### Calculated maximum gap near the Fermi level and maximum atomic spin moment for cadmium-doped crystals

Listed below are 6 cadmium-doped crystals. Their maximum gap near the Fermi level and maximum atomic spin moment were calculated in the unnamed code with r2SCAN+D3(BJ).

| crystal | crystal structure | defect | max. gap near the Fermi level (eV) | max. spin moment of an atom (μB) |
|---|---|---|---|---|
| GaInF6 | R-3 | Cd-doped, cell of 32 atoms | 5.02 | 0.178 |
| SnS2 | P6_3mc | Cd-doped, cell of 54 atoms | 1.08 | 0.236 |
| Al8Se5S3 | P3m1 | Cd-doped, cell of 48 atoms | 1.01 | 0.077 |
| Y2O3 | P-3m1 | Cd-doped, cell of 45 atoms | 4.43 | 0.138 |
| As2S3 | P2_1/c | Cd-doped, cell of 40 atoms | 1.20 | 0.270 |
| TiAl2O5 | Cmcm | Cd-doped, cell of 48 atoms | 2.86 | 0.200 |

Maximum atomic spin moment and maximum gap near the Fermi level show no clear relation in this table.